# Calculated mean nearest-neighbour distance and density for a set of crystals that contain carbon

For 9 crystals that contain carbon, mean nearest-neighbour distance and density were calculated with LDA in VASP 6.6.1 and are tabulated below.

| crystal | structure | mean nearest-neighbour distance (Å) | density (g/cm³) |
|---|---|---|---|
| Sc3InC | Pm-3m | 2.4154 | 4.894 |
| TaNbC2 | P-3m1 | 2.2518 | 10.740 |
| Nb2Si2Ge3C | Cmm2 | 2.2232 | 6.083 |
| HfTiCN | P4/mmm | 2.1836 | 9.932 |
| SnGeSiC | P3m1 | 2.1835 | 5.526 |
| TaNb3CN3 | P4mm | 2.1752 | 10.171 |
| Zn3TeC | Pmmm | 2.1635 | 6.691 |
| TiTa3C4 | P3m1 | 2.0399 | 9.956 |
| MgCN2 | R-3m | 1.4593 | 2.558 |

Density and mean nearest-neighbour distance show no clear relation in this table. TaNbC2 has the highest density (10.740 g/cm³), MgCN2 the lowest (2.558 g/cm³).

Such calculations do not show whether all of these crystals can be made, and some exist only on paper.